Entries: 11 crystals that contain tellurium. Columns: band gaps, as calculated with RPBE in PySCF. Relaxation was done separately, with PBEsol, ahead of these calculations. The mean atomic mass is not a calculated result. It follows from the formula.

| crystal | structure | mean atomic mass (u) | band gap (eV) |
|---|---|---|---|
| CaPbTe2 | R-3m | 125.6 | 1.519 |
| NbTeO | Pmn2_1 | 78.8 | 0.000 |
| CaTe | rock salt | 83.8 | 1.821 |
| PbTe | rock salt | 167.4 | 0.744 |
| BiSbTe3 | Pnma | 142.7 | 0.315 |
| PbTe | P6_3/mmc | 167.4 | 1.036 |
| K2Te | antifluorite | 68.6 | 2.459 |
| CaY2Te2Se2 | P2/m | 90.1 | 0.947 |
| TaNbTe8 | P422 | 129.5 | 0.000 |
| MnTe2 | Pa-3 | 103.4 | 0.000 |
| CaSc2Te2Se2 | P2/m | 77.6 | 0.464 |

The mean atomic mass and the band gap show no clear relation in this table. Measured band gaps are usually larger than those calculated with RPBE.